Calculated band gap and volume per atom for 11 crystals of space group P4/mmm are given in the table. The calculations used PBE+U as implemented in the unnamed code. The mean atomic mass follows from the formula alone and was not calculated.

| crystal | band gap (eV) | mean atomic mass (u) | volume per atom (Å³) |
|---|---|---|---|
| Ba2HfPbO6 | 0.3 | 76 | 15.6 |
| Ba2ZrHfO6 | 3.3 | 64 | 15.0 |
| Sr2ZrHfO6 | 3.5 | 54 | 14.4 |
| Sr2ZrSnO6 | 2.4 | 48 | 14.2 |
| Ba2ZrTiO6 | 2.5 | 51 | 14.1 |
| Sr2ZrNbO6 | 0.0 | 46 | 14.0 |
| Sr2ZrTiO6 | 2.4 | 41 | 13.5 |
| HfTi2Pb3O9 | 2.2 | 69 | 13.2 |
| Sr2TiTaO6 | 0.0 | 50 | 12.9 |
| Li2ZnSeO | 0.2 | 35 | 12.9 |
| Sr2TiMoO6 | 0.0 | 42 | 12.6 |

- There is a general tendency for the band gap to be larger in crystals whose volume per atom is larger, with some departures.
- This does not hold for Ba2HfPbO6 and Ba2ZrTiO6. Although the volume per atom of Ba2HfPbO6 is larger (15.6 Å³ compared with 14.1 Å³), its band gap is smaller (0.3 eV compared with 2.5 eV).
- Likewise, Sr2ZrNbO6 has a larger volume per atom than HfTi2Pb3O9 (14.0 Å³ compared with 13.2 Å³), while the band gap of Sr2ZrNbO6, 0.0 eV, is smaller than the 2.2 eV found for HfTi2Pb3O9.
- Ba2ZrTiO6 and Sr2ZrNbO6 are practically equal in volume per atom (14.1 Å³, 14.0 Å³) yet differ clearly in band gap (2.5 eV, 0.0 eV).
- Of the crystals listed, 6 contain zirconium. Their mean band gap is 2.4 eV, while the others have a mean of 0.5 eV.